For 14 films with (010) faces, the minimum direct gap, ionisation energy and electron affinity were determined by calculation. The method was HSE06 and the code was VASP 6.6.1. The geometries used here were obtained from earlier relaxations with r2SCAN.

| crystal | crystal structure | film | minimum direct gap (eV) | ionisation energy (eV) | electron affinity (eV) |
|---|---|---|---|---|---|
| MgSc2GeO6(010) | P2_1/c | 8.0 Å | 4.53 | 7.3 | 2.813 |
| ScOF(010) | P2_1/c | 10.2 Å | 3.51 | 4.7 | 1.153 |
| AlBN2(010) | Pmc2_1 | 20.1 Å | 3.36 | 6.0 | 2.728 |
| NbVO5(010) | Cm | 9.3 Å | 3.21 | 7.7 | 4.648 |
| Al3InN4(010) | Cm | 6.4 Å | 2.90 | 6.3 | 3.363 |
| ZnCdO2(010) | Cm | 6.8 Å | 2.29 | 6.8 | 4.509 |
| GaIn4Sb3As2(010) | Cm | 4.4 Å | 2.07 | 5.3 | 3.481 |
| Sc4InN5(010) | Immm | 9.0 Å | 1.88 | 4.4 | 2.569 |
| CuAgS(010) | Cmcm | 13.4 Å | 1.64 | 5.5 | 4.236 |
| In3SbAsP(010) | Cm | 8.7 Å | 1.63 | 5.3 | 3.636 |
| Cu2SiSe3(010) | Cc | 17.4 Å | 1.62 | 5.7 | 4.566 |
| PbO2(010) | Pbcn | 11.9 Å | 1.29 | 8.4 | 7.264 |
| OsP2(010) | Pnnm | 5.9 Å | 1.16 | 5.6 | 4.674 |
| Ge2Sb2Te5(010) | Cm | 9.0 Å | 0.17 | 4.8 | 4.661 |

The minimum direct gap and the electron affinity broadly move in opposite directions: where the former is larger, the latter is usually smaller. NbVO5(010) and Sc4InN5(010) run counter to this tendency. The minimum direct gap of NbVO5(010) (3.21 eV) exceeds that of Sc4InN5(010) (1.88 eV), whereas the electron affinity of NbVO5(010) (4.648 eV) is larger than that of Sc4InN5(010) (2.569 eV). A further exception is found for ZnCdO2(010) and In3SbAsP(010): ZnCdO2(010) has the larger minimum direct gap of the two (2.29 eV against 1.63 eV), yet its electron affinity (4.509 eV) is larger than that of In3SbAsP(010) (3.636 eV). Among the 3 crystals that contain scandium, the mean minimum direct gap is 3.31 eV. The remaining crystals have a mean of 1.94 eV. Of the crystals considered, MgSc2GeO6(010) has the largest minimum direct gap, at 4.53 eV, whereas Ge2Sb2Te5(010) has the smallest, at 0.17 eV.